How point defects in crystals that contain rubidium compare in outward shift of the neighbours, maximum shift of a host atom and defect formation energy

This table gathers 7 point defects in crystals that contain rubidium and gives the outward shift of the neighbours, maximum shift of a host atom and defect formation energy of each, as MACE-MPA-0+D3(BJ) predicts them in MACE.

| crystal | crystal structure | defect | mean outward shift of neighbours (Å) | max. shift of a host atom (Å) | defect formation energy (eV) |
|---|---|---|---|---|---|
| CsRbSnI6 | F-43m | Cs-on-Rb antisite, cell of 36 atoms | 0.02 | 0.02 | -0.261 |
| RbKIBr | P4/mmm | I vacancy, cell of 31 atoms | 0.00 | 0.07 | 3.364 |
| RbNiCl3 | P6_3/mmc | Cl vacancy, cell of 29 atoms | 0.14 | 0.14 | 1.977 |
| Rb2PtI6 | Fm-3m | I vacancy, cell of 35 atoms | -0.03 | 0.22 | 1.526 |
| Cs2Rb2BrCl3 | Pmm2 | Cs vacancy (site 2 of 2), +0.8% biaxial strain in the (100) plane, cell of 31 atoms | -0.01 | 0.22 | 3.450 |
| RbKSn2O3 | R-3m | Sn vacancy, cell of 27 atoms | 0.33 | 0.63 | 2.910 |
| Rb2KTaO8 | I-42m | O vacancy (site 2 of 2), cell of 23 atoms | -0.99 | 0.99 | 0.216 |

We find no obvious pattern linking the defect formation energy to the outward shift of the neighbours across the table. The defect formation energy ranges from -0.261 eV for the Cs-on-Rb antisite in CsRbSnI6 up to 3.450 eV for the Cs vacancy in Cs2Rb2BrCl3. The defects carry no charge. Their energies treat atoms as exchanged with the pure elements.